# A worked example: formation energy, density and mean nearest-neighbour distance in crystals of three elements

Each row of the table is one of 10 crystals of three elements, and the columns give the formation energy, density and mean nearest-neighbour distance. These values were obtained by calculation with PET-OMat-S in UPET 0.3.1.

| crystal | formation energy (eV/atom) | density (g/cm³) | mean nearest-neighbour distance (Å) |
|---|---|---|---|
| Ga3AlAs4 (Pm-3m) | -0.049 | 5.8 | 2.68 |
| Ni4SiGe3 (Pm) | -0.330 | 7.5 | 2.34 |
| Na6BiP (P-3m1) | -0.336 | 2.8 | 3.01 |
| AlGa2As3 (R3) | -0.377 | 4.6 | 2.48 |
| Cd5Te4S (R3m) | -0.470 | 5.4 | 2.78 |
| Gd2AgGe2 (P4/mbm) | -0.705 | 8.4 | 2.78 |
| Zn5SeS4 (R3m) | -0.790 | 4.2 | 2.37 |
| TaNbN2 (Pbcm) | -1.091 | 11.6 | 2.21 |
| Ba2TeS (R-3m) | -1.914 | 4.7 | 3.34 |
| KNaCl2 (R-3m) | -2.011 | 2.0 | 2.97 |

For mean nearest-neighbour distance and formation energy, this table shows no clear relation.